### Calculated effective electron mass and minimum direct gap of crystals of space group I-42d

We calculate the effective electron mass and minimum direct gap of 8 crystals of space group I-42d with HSE06, using VASP 6.6.1, and collect the values in the table below. A relaxation with r2SCAN precedes these calculations and supplies the crystal structures. The mean atomic mass in the table follows from the formula and is not a calculated result.

\begin{tabular}{lrrr}
\hline
crystal & mean atomic mass (u) & electron mass (mₑ) & minimum direct gap (eV) \\
\hline
Hf2InPt2Sb & 164 & 0.65 & 1.20 \\
Hf2AlPt2Sb & 149 & 0.65 & 1.36 \\
AuBS2 & 68 & 0.24 & 2.74 \\
Al2TeC & 48 & 0.28 & 1.41 \\
AgBO2 & 38 & 0.48 & 3.33 \\
Al2CS & 25 & 0.31 & 2.53 \\
Al2CO & 20 & 0.36 & 3.30 \\
NaBO2 & 16 & 0.54 & 8.46 \\
\hline
\end{tabular}

Where the mean atomic mass is higher, the minimum direct gap is mostly smaller. Counter to this tendency, the minimum direct gap of AuBS2 (2.74 eV) is larger than that of Al2TeC (1.41 eV), even though the mean atomic mass of AuBS2 is higher (68 u vs 48 u). Averaged over the 3 crystals that contain oxygen, the minimum direct gap is 5.03 eV, compared with 1.85 eV for the rest.